A table of crystals that contain magnesium with their shear modulus, density and Debye temperature

We calculated the shear modulus, density and Debye temperature for 10 crystals that contain magnesium with PBEsol in GPAW 26.7.0. The results are given in the table.

| crystal | structure | shear modulus (GPa) | density (g/cm³) | elastic Debye temperature (K) |
|---|---|---|---|---|
| Mg2GeO4 | P-3m1 | 62.8 | 3.953 | 591.4 |
| Mg2Si | antifluorite | 46.3 | 2.016 | 569.3 |
| LiMg | P4/mmm | 16.3 | 1.298 | 430.9 |
| Mg3Al | Cu3Au type | 24.7 | 2.015 | 423.8 |
| MgCuSn | half-Heusler | 39.3 | 5.891 | 318.4 |
| K2Mg2SbP | P4mm | 18.3 | 2.793 | 278.7 |
| MgCdGe2As4 | I-4 | 26.8 | 4.868 | 267.6 |
| Mg2Pt | antifluorite | 26.6 | 6.735 | 244.6 |
| Li2MgAg3 | P-3m1 | 16.9 | 6.209 | 219.1 |
| MgZnCd2Se4 | Pm | 17.2 | 5.027 | 209.0 |

As a rule, though not without exceptions, the crystals with the higher Debye temperature were those with the lower density. This did not hold for Mg2GeO4 and Mg3Al. Although the Debye temperature was higher for Mg2GeO4 (591.4 K) than for Mg3Al (423.8 K), the density of Mg2GeO4 (3.953 g/cm³) was higher than that of Mg3Al (2.015 g/cm³). The highest density in the table belonged to Mg2Pt, at 6.735 g/cm³, while LiMg had the lowest density, at 1.298 g/cm³.